For 11 crystals that contain molybdenum, the volumes per atom were calculated with PBE+D3(BJ), using VASP, and are collected in the table that follows. The mean atomic mass is given for reference. It is determined by the formula rather than by the calculations.

| crystal | structure | mean atomic mass (u) | volume per atom (Å³) |
|---|---|---|---|
| TiTaMo2S8 | P3m1 | 56.43 | 17.9 |
| Mo4SeS7 | Pm | 57.27 | 17.6 |
| Nb2WMoS8 | P3m1 | 60.17 | 18.0 |
| TaMo3S8 | P-6m2 | 60.44 | 17.6 |
| NbMoSeS3 | P3m1 | 60.67 | 18.5 |
| MoSeS | Cm | 68.99 | 18.5 |
| MoSnSe4 | P-3m1 | 88.42 | 22.0 |
| W2MoSe3S3 | Cm | 88.52 | 18.7 |
| ReMoSe4 | P-6m2 | 99.67 | 19.4 |
| Mo4Te6SeS | Pm | 105.04 | 22.6 |
| W2Mo2Te5S3 | Pm | 107.81 | 22.0 |

A higher mean atomic mass is generally accompanied by a larger volume per atom in this table. One exception is TaMo3S8. Its mean atomic mass of 60.44 u exceeds the 56.43 u of TiTaMo2S8, while its volume per atom, at 17.6 Å³, is smaller than that of TiTaMo2S8, at 17.9 Å³.